This table collects calculated density, band gap and volume per atom for 9 crystals of space group Pm-3m that contain chlorine. The calculations used PBEsol and were carried out in GPAW 26.7.0.

```
crystal   density (g/cm³)  band gap (eV)  volume per atom (Å³)
Tl4Br3Cl             6.60           1.66                34.369
CsAg3Cl4             4.84           1.00                25.666
Ca3BiCl3             3.45           1.67                29.928
Na4BrCl3             2.52           4.75                22.939
Li4ClF3              2.32           7.27                10.761
Na4Cl3F              2.25           5.02                20.080
Na3ClO               2.22           2.08                18.052
Na3LiCl4             2.19           5.23                20.622
NaLi3Cl4             2.15           5.82                17.914
```

Of the crystals in the table, Tl4Br3Cl has the largest volume per atom, at 34.369 Å³, and Li4ClF3 has the smallest volume per atom, at 10.761 Å³. As a rule, the band gap falls as the volume per atom rises, although individual crystals deviate. Na3LiCl4 is an exception to this: its volume per atom is larger than that of Na3ClO (20.622 Å³ against 18.052 Å³), yet its band gap is larger (5.23 eV against 2.08 eV). The 3 crystals that contain lithium have a mean volume per atom of 16.432 Å³, against 25.172 Å³ for the others. The volume per atom is almost equal for Na3ClO and NaLi3Cl4, at 18.052 Å³ and 17.914 Å³. Their band gap differs clearly, with 2.08 eV against 5.82 eV.